The following data cover 9 crystals of space group P1. For each crystal they give the Debye temperature, bulk modulus and Poisson's ratio, calculated with MACE-MPA-0 in MACE.

```
crystal       elastic Debye temperature (K)  bulk modulus (GPa)  Poisson's ratio
HfSi2GeO8                             638.3                 204            0.284
Zn4Si3GeN8                            682.1                 185            0.261
Ru3OsGeSn3                            331.2                 153            0.290
ScAlGa2O6                             535.6                 142            0.318
Na7LiB4O10                            405.7                  46            0.326
MgZnCd2TeSe3                          198.9                  42            0.330
CdCu2GeTe4                            153.6                  38            0.364
Si2SnS3O3                             305.1                  33            0.262
Li2HgSiTeSe3                          177.5                  27            0.304
```

Of the crystals listed, Zn4Si3GeN8 has the highest Debye temperature, at 682.1 K. The lowest Debye temperature belongs to CdCu2GeTe4, at 153.6 K. The data show a tendency for the bulk modulus and the Debye temperature to move together. A crystal with a higher bulk modulus mostly has a higher Debye temperature. HfSi2GeO8 runs against this tendency when compared with Zn4Si3GeN8. Its bulk modulus is higher, with 204 GPa as opposed to 185 GPa. Its Debye temperature, however, is lower, with 638.3 K as opposed to 682.1 K. The mean Debye temperature is 176.7 K over the 3 crystals that contain tellurium. Over all other crystals it is 483.0 K.